# A table of phosphorus-doped crystals that contain oxygen with their change in volume per atom and maximum atomic spin moment

Using the unnamed code with r2SCAN+D3(BJ), the change in volume per atom and maximum atomic spin moment were calculated for each of 11 phosphorus-doped crystals that contain oxygen, and the table records the results.

```
crystal,crystal structure,defect,change in volume (%),max. spin moment of an atom (μB)
InGaZnO4,R3m,"P-doped, cell of 28 atoms",5.0,0.3
CaSnO3,R-3,"P-doped, cell of 40 atoms",3.1,0.5
Al4Bi2O9,Pbam,"P-doped, cell of 30 atoms",4.3,0.4
MgAl2O4,Cmcm,"P-doped, cell of 70 atoms",3.0,0.4
In2O3,R-3c,"P-doped, cell of 30 atoms",5.0,0.5
Bi2SeO2,I4/mmm,"P-doped, cell of 25 atoms",-0.3,0.5
LaGaS2O,Pbcm,"P-doped, cell of 40 atoms",3.5,0.3
Al2O3,R-3c,"P-doped, cell of 40 atoms",5.0,0.3
MgTa2O6,Pmn2_1,"P-doped, cell of 36 atoms",2.1,0.4
Li2O,antifluorite,"P-doped, cell of 48 atoms",6.4,0.4
TaBiO4,P-1,"P-doped, cell of 24 atoms",5.3,0.5
```

We found no clear connection between change in volume per atom and maximum atomic spin moment among these crystals. Of all entries, P-doped Li2O had the largest change in volume per atom (6.4 %) and P-doped Bi2SeO2 the smallest change in volume per atom (-0.3 %).